The shear modulus, mean nearest-neighbour distance and bulk modulus given here for 17 crystals of space group Cm that contain copper were obtained by calculation, using EAM as implemented in LAMMPS 22 Jul 2025.

| crystal | shear modulus (GPa) | mean nearest-neighbour distance (Å) | bulk modulus (GPa) |
|---|---|---|---|
| Ti2Al3Cu | 32.8 | 2.7715 | 76.08 |
| NiCuAgPd | 36.0 | 2.6555 | 138.92 |
| Cu3AgPt | 35.4 | 2.5794 | 112.63 |
| Cu4AgPt | 28.4 | 2.5725 | 97.39 |
| NiCu3Pt2 | 50.3 | 2.5289 | 170.32 |
| NiCu2Pt | 60.1 | 2.5221 | 174.77 |
| Co2CuPt | 54.8 | 2.5183 | 181.55 |
| Ni3Cu5 | 60.0 | 2.5137 | 150.89 |
| CoCu5Pt | 55.1 | 2.5090 | 146.22 |
| Co4NiCu5 | 61.4 | 2.5068 | 135.79 |
| CoCu | 60.2 | 2.5013 | 135.43 |
| Co3NiCu2 | 65.4 | 2.4972 | 152.80 |
| Co4NiCu | 67.0 | 2.4963 | 172.19 |
| Co5Cu | 65.3 | 2.4954 | 177.18 |
| CoNiCu | 66.3 | 2.4890 | 146.51 |
| CoNi4Cu | 71.2 | 2.4867 | 157.53 |
| Ni5Cu | 72.4 | 2.4829 | 152.12 |

As a general tendency, the mean nearest-neighbour distance is smaller where the shear modulus is higher. Not every pair follows the trend. NiCuAgPd, whose shear modulus is higher than that of Cu4AgPt (36.0 GPa versus 28.4 GPa), has a mean nearest-neighbour distance of 2.6555 Å, which is larger than the 2.5725 Å found for Cu4AgPt. Another case is NiCu2Pt, whose shear modulus of 60.1 GPa is higher than the 55.1 GPa of CoCu5Pt, while its mean nearest-neighbour distance, 2.5221 Å, is larger than the 2.5090 Å of CoCu5Pt. Ti2Al3Cu has the largest mean nearest-neighbour distance in this set, 2.7715 Å, while Ni5Cu has the smallest, 2.4829 Å.